### Calculated mean nearest-neighbour distance, net spin moment per atom and formation energy of crystals of space group F-43m

The table below lists the mean nearest-neighbour distance, net spin moment per atom and formation energy of 10 crystals of space group F-43m, calculated with LDA in VASP 6.6.1.

| crystal | mean nearest-neighbour distance (Å) | net moment per atom (μB) | formation energy (eV/atom) |
|---|---|---|---|
| LaDyZnCd | 3.178 | 1.2 | -0.273 |
| MnAgPtGe | 2.682 | 1.0 | 0.066 |
| MnCoAgSn | 2.661 | 1.0 | 0.271 |
| MnAlAgPt | 2.650 | 0.9 | -0.249 |
| Tm4CdHgS8 | 2.551 | 0.5 | -1.488 |
| ErCu4Pt | 2.557 | 0.4 | -0.353 |
| CsKRuF6 | 2.147 | 0.2 | -2.492 |
| TaMnAlRu | 2.596 | 0.2 | -0.453 |
| TaMnAlPt | 2.633 | 0.1 | -0.419 |
| GaIn4CuO8 | 2.017 | 0.0 | -1.711 |

Formation energy and mean nearest-neighbour distance tend to rise together here, with some exceptions. Compare MnCoAgSn with LaDyZnCd. The formation energy of MnCoAgSn is higher (0.271 eV/atom against -0.273 eV/atom), yet its mean nearest-neighbour distance (2.661 Å) is smaller than that of LaDyZnCd (3.178 Å). The largest mean nearest-neighbour distance in the table belongs to LaDyZnCd (3.178 Å), the smallest to GaIn4CuO8 (2.017 Å). Not all of these crystals are known to be makeable. Calculations of this kind do not settle the question, and some exist only on paper.